I run LDA calculations in FLEUR for 15 crystals of space group Pm that contain sulfur, and the table shows the resulting band gaps. I relaxed the crystal structures beforehand with rev-vdW-DF2, a different method from the one behind these values. I include the mean atomic mass for comparison, but it comes straight from the formula, not from the calculations.

| crystal | band gap (eV) | mean atomic mass (u) |
|---|---|---|
| Sn4Se3S | 0.54 | 93.0 |
| Ge8Te2Se5S | 0.48 | 78.9 |
| Ge2Sn2AsS2Cl | 0.30 | 69.6 |
| Ge3SnSe3S | 0.61 | 75.7 |
| Ge3SnS4 | 0.88 | 58.1 |
| Pb4TeSe2S | 0.34 | 143.3 |
| WMo3Te5S3 | 0.70 | 100.5 |
| Ge4Sn4Te2Se5S | 0.51 | 90.5 |
| Ge2Sn2TeSe2S | 0.48 | 87.5 |
| Ge3SnSe2S2 | 0.72 | 69.8 |
| Ge3SnTeSeS2 | 0.32 | 75.9 |
| Ge4Te2SeS | 0.27 | 82.1 |
| SnPbSeS | 0.55 | 109.2 |
| Pb8Se5S3 | 0.23 | 134.3 |
| Sn2Pb2Se3S | 0.62 | 115.1 |

The mean atomic mass tells you little about the band gap here. The two show no clear link in this table. Ge3SnSe3S has a band gap of 0.61 eV and Ge3SnTeSeS2 one of 0.32 eV, although their mean atomic mass is almost the same (75.7 u and 75.9 u). Of all the crystals here, Ge3SnS4 comes out with the largest band gap (0.88 eV), while Pb8Se5S3 has the smallest (0.23 eV).